Below are the minimum direct gap and ionisation energy for 11 films with (110) faces. All values were calculated with PBE using CP2K 2026.2.

| crystal | crystal structure | film | minimum direct gap (eV) | ionisation energy (eV) |
|---|---|---|---|---|
| CdSe(110) | zinc blende | 6.6 Å | 1.517 | 5.622 |
| RbKCl2(110) | P4/mmm | 19.7 Å | 4.763 | 6.050 |
| ZrHfO4(110) | I4_1/a | 7.2 Å | 3.718 | 6.033 |
| TiO2(110) | I4_1/amd | 4.0 Å | 1.818 | 5.989 |
| Li3PSe2S2(110) | Fmm2 | 5.8 Å | 2.241 | 5.552 |
| Ga2Ag2S3O(110) | – | 8 Å, O at the surface | 1.250 | 5.647 |
| SiGe(110) | zinc blende | 17.7 Å, H-capped | 1.015 | 4.492 |
| InN(110) | zinc blende | 7.1 Å | 0.691 | 5.280 |
| Na2BrF(110) | P4/mmm | 14.0 Å | 4.339 | 6.411 |
| SiC(110) | zinc blende | 9.3 Å, H-capped | 2.250 | 5.105 |
| GaCuSe2(110) | I-42d | 5.9 Å | 0.978 | 5.373 |

In most cases, a crystal with a higher ionisation energy also has a larger minimum direct gap. The tendency does not hold for Ga2Ag2S3O(110) and SiC(110): Ga2Ag2S3O(110) has the higher ionisation energy, 5.647 eV against 5.105 eV, but a smaller minimum direct gap, 1.250 eV against 2.250 eV. Compare InN(110) and SiGe(110) as well. The ionisation energy of InN(110) (5.280 eV) is higher than that of SiGe(110) (4.492 eV), while the minimum direct gap of InN(110) is smaller, with 0.691 eV against 1.015 eV.